Computed band gaps of selected crystals that contain germanium

Using HSEsol in VASP 6.6.1, I worked out the band gaps for 8 crystals that contain germanium, and these calculated values make up the table below. The crystal structures had already been relaxed with rev-vdW-DF2 before these calculations were done. The column for mean atomic mass follows from the formula alone and did not need any calculation.

| crystal | structure | mean atomic mass (u) | band gap (eV) |
|---|---|---|---|
| GeBi3SbTe7 | P3m1 | 142.88 | 0.589 |
| GeF2 | P2_12_12_1 | 36.88 | 5.140 |
| MgGeO2 | Cm | 32.23 | 2.138 |
| GeS | R3m | 52.34 | 0.642 |
| Sc2GeSb2Se7 | P-3m1 | 79.90 | 0.666 |
| Sc3GeSbSe7 | P3m1 | 73.50 | 0.917 |
| GePbO2 | Cm | 77.96 | 2.215 |
| Ge2Pb2Se3S3 | C2/m | 89.28 | 0.000 |

In most cases a higher mean atomic mass goes with a smaller band gap. GePbO2 goes against this. Its mean atomic mass is higher than that of GeS (77.96 u against 52.34 u), yet its band gap is larger (2.215 eV against 0.642 eV). Taking the 3 crystals that contain selenium on their own gives a mean band gap of 0.528 eV, while the rest of the table averages 2.145 eV. The band gap is largest for GeF2, at 5.140 eV, and smallest for Ge2Pb2Se3S3, at 0.000 eV.